Table of maximum atomic spin moment and maximum gap near the Fermi level: point defects in crystals that contain germanium

Here we compare 11 point defects in crystals that contain germanium by their maximum atomic spin moment and maximum gap near the Fermi level. The values are not measured but calculated, with HSE06@PBE in GPAW 26.7.0. All structures had first been relaxed with r2SCAN, and the calculations were then done on them.

| crystal | crystal structure | defect | max. spin moment of an atom (μB) | max. gap near the Fermi level (eV) |
|---|---|---|---|---|
| Si3GeO8 | C2 | Si vacancy (site 2 of 2), cell of 23 atoms | 0.56 | 2.69 |
| Ge3SnO8 | P2 | Ge vacancy (site 1 of 3), cell of 23 atoms | 0.40 | 1.57 |
| SiGeN2O | P2_1 | 16.7% As | 0.31 | 2.01 |
| GeO2 | P4_2/mnm | N-doped, cell of 24 atoms | 0.30 | 2.86 |
| GeSn3O8 | Immm | N-doped, cell of 24 atoms | 0.30 | 2.62 |
| SiGe3O8 | Cmmm | N-doped, cell of 24 atoms | 0.30 | 2.93 |
| Si2GeSnO8 | P1 | B-doped, cell of 24 atoms | 0.30 | 3.06 |
| Ge2Se3S | C2 | 16.7% As | 0.27 | 0.84 |
| Si5GeN8 | Cc | C-doped, cell of 28 atoms | 0.23 | 2.88 |
| Ge3Sb2O9 | – | Al-doped, sheet, cell of 28 atoms | 0.16 | 4.42 |
| K2GeAs2 | Ibam | As vacancy, cell of 29 atoms | 0.09 | 0.66 |

There is no obvious connection here between maximum gap near the Fermi level and maximum atomic spin moment. No crystal in the table exceeds Al-doped Ge3Sb2O9 in maximum gap near the Fermi level, which reaches 4.42 eV there, and none falls below the As vacancy in K2GeAs2, at 0.66 eV. Dividing the table into the 8 crystals that contain oxygen and those that do not gives mean maximum gap near the Fermi level values of 2.77 eV and 1.46 eV respectively.